The table below gives the formation energy, mean nearest-neighbour distance and density of 12 crystals of space group P3m1, calculated with PBE in VASP. Unlike the other values, the mean atomic mass is fixed by the formula and was not calculated.

| crystal | formation energy (eV/atom) | mean nearest-neighbour distance (Å) | density (g/cm³) | mean atomic mass (u) |
|---|---|---|---|---|
| Al2Ga4PN5 | -0.610 | 1.98 | 4.749 | 36 |
| Zn2Cd3GeO6 | -1.087 | 2.06 | 5.862 | 53 |
| HfSn3O8 | -1.762 | 1.93 | 3.079 | 55 |
| Ca3As4P2I4 | -0.280 | 2.60 | 3.529 | 76 |
| AlIn5Sb4N2 | 0.207 | 2.49 | 5.511 | 93 |
| Al3Ga3PN5 | -0.733 | 1.98 | 4.342 | 33 |
| Cd3TeSe2 | -0.553 | 2.71 | 5.405 | 104 |
| In6Sb2P3N | 0.016 | 2.54 | 5.199 | 87 |
| Mg6Se5S | -1.282 | 2.56 | 3.022 | 48 |
| AlGa4InAs6 | -0.327 | 2.51 | 4.878 | 73 |
| ZnGeN2 | 0.005 | 1.89 | 5.750 | 42 |
| Si5C7 | 0.431 | 1.77 | 3.065 | 19 |

At 2.71 Å, the mean nearest-neighbour distance of Cd3TeSe2 is the largest in the table. The mean nearest-neighbour distance of Si5C7, at 1.77 Å, is the smallest. Where the mean atomic mass is higher, the mean nearest-neighbour distance is generally larger too. Compare AlIn5Sb4N2 with Mg6Se5S: the mean atomic mass is 93 u for AlIn5Sb4N2 and 48 u for Mg6Se5S, so higher for AlIn5Sb4N2, whereas the mean nearest-neighbour distance of AlIn5Sb4N2, 2.49 Å, is smaller than that of Mg6Se5S, 2.56 Å.